Current results on density of states near the Fermi level, formation energy and net spin moment per atom for crystals that contain zinc

I have now computed density of states near the Fermi level, formation energy and net spin moment per atom for 10 crystals that contain zinc with PBEsol, running VASP 6.6.1, and the results are collected in the following table. I list the mean atomic mass for reference. It comes from the chemical formula, not from the calculations.

| crystal | DOS within 0.2 eV of the Fermi level (states/eV per atom) | mean atomic mass (u) | formation energy (eV/atom) | net moment per atom (μB) |
|---|---|---|---|---|
| Mn2ZnO6 (P-31m) | 0.39 | 30.1 | -1.467 | 0.444 |
| ZnNi4O5 (Immm) | 0.61 | 38.0 | -0.715 | 0.548 |
| NdZn2Si2 (I4/mmm) | 1.47 | 66.2 | -0.463 | 0.718 |
| MnZnGe (P4/nmm) | 0.58 | 64.3 | -0.087 | 0.616 |
| Mn3Zn2Au (P-3m1) | 0.79 | 82.1 | 0.134 | 1.742 |
| Zn2FeW (P4/mmm) | 0.48 | 92.6 | 0.176 | 0.653 |
| CaMnZn2 (P4/nmm) | 0.71 | 56.4 | 0.180 | 0.744 |
| Mn3Zn2Ag (Cmmm) | 0.90 | 67.2 | 0.228 | 1.638 |
| MnZn2 (P4/mmm) | 0.77 | 61.9 | 0.252 | 0.902 |
| V6Zn2SeC (P4/mmm) | 1.23 | 52.7 | 0.332 | 0.234 |

As far as I can see, the mean atomic mass tends to follow the net spin moment per atom: where the net spin moment per atom is larger, the mean atomic mass is usually higher too. The trend does not hold for MnZn2 and Zn2FeW. Although the net spin moment per atom of MnZn2 is larger (0.902 μB compared with 0.653 μB), its mean atomic mass of 61.9 u is lower than the 92.6 u of Zn2FeW. The 6 crystals that contain manganese have a mean net spin moment per atom of 1.014 μB, while the others average 0.538 μB.